The table lists the substitution energy and maximum gap near the Fermi level of 9 point defects in crystals that contain germanium. All values were calculated with PBEsol in GPAW.

| crystal | crystal structure | defect | substitution energy (eV) | max. gap near the Fermi level (eV) |
|---|---|---|---|---|
| SiGe | wurtzite | Sb-doped, cell of 36 atoms | 0.960 | 0.263 |
| Si3Ge7 | Imm2 | P-doped, cell of 30 atoms | 0.475 | 0.329 |
| SiGeSnN4 | Pm | Bi-doped, cell of 28 atoms | 3.128 | 0.623 |
| GeSn3O8 | Immm | N-doped, cell of 24 atoms | 4.437 | 0.622 |
| Si7Ge | R3m | P-doped, cell of 32 atoms | 0.071 | 0.320 |
| GeO2 | P3_121 | H-doped, cell of 27 atoms | 3.867 | 2.126 |
| BeGeP2 | I-42d | Li-doped, cell of 32 atoms | 1.218 | 0.670 |
| Ge3N4 | Fd-3m | Zr-doped, cell of 28 atoms | −1.804 | 1.326 |
| Si3Ge | P-4m2 | Bi-doped, cell of 32 atoms | 1.327 | 0.270 |

The maximum gap near the Fermi level is largest for H-doped GeO2 (2.126 eV) and smallest for Sb-doped SiGe (0.263 eV). The substitution energy varies without a clear pattern as the maximum gap near the Fermi level changes. The mean maximum gap near the Fermi level is 0.361 eV for the crystals that contain silicon. There are 5 of them. The mean for all other crystals is 1.186 eV. The defects carry no charge. Their energies refer to the pure elements as the source and sink of atoms.